Computed volume per atom, density and density of states at the Fermi level for crystals of space group R3m

I calculated the volume per atom, density and density of states at the Fermi level of 16 crystals of space group R3m with PBEsol, running the unnamed code, and set out the values in the table below.

| crystal | volume per atom (Å³) | density (g/cm³) | DOS at the Fermi level (states/eV per atom) |
|---|---|---|---|
| SmYO2F2 | 13.39 | 6.39 | 1.857 |
| CoPt3Sn4 | 18.17 | 12.78 | 0.509 |
| ZrTaNbVC4 | 10.82 | 8.90 | 0.423 |
| Al2GaBSbAs5 | 22.45 | 4.67 | 0.276 |
| Si2GeC | 14.70 | 3.98 | 0.231 |
| Si3C | 14.19 | 2.82 | 0.214 |
| BSbAsP | 20.34 | 4.87 | 0.195 |
| Ge5Sn2Pb3 | 30.41 | 6.67 | 0.130 |
| Zn2Pb2As3P | 25.43 | 6.54 | 0.128 |
| Be2Pb2As3P | 22.52 | 6.34 | 0.122 |
| BePbAs2 | 23.13 | 6.57 | 0.120 |
| Mg2Pb2As3P | 28.18 | 5.29 | 0.117 |
| Hf3Ge5Sn2 | 28.02 | 6.73 | 0.107 |
| BeGeAs2 | 19.59 | 4.91 | 0.052 |
| Si3Ge2Sn3 | 25.93 | 4.69 | 0.037 |
| Ga2BiSb | 30.09 | 6.49 | 0.037 |

By and large, density of states at the Fermi level and volume per atom run against each other in this table. Consider Ge5Sn2Pb3 and BeGeAs2. The density of states at the Fermi level is 0.130 states/eV per atom for Ge5Sn2Pb3 and 0.052 states/eV per atom for BeGeAs2, so Ge5Sn2Pb3 has the higher density of states at the Fermi level. Its volume per atom, however, is larger: 30.41 Å³, as against 19.59 Å³.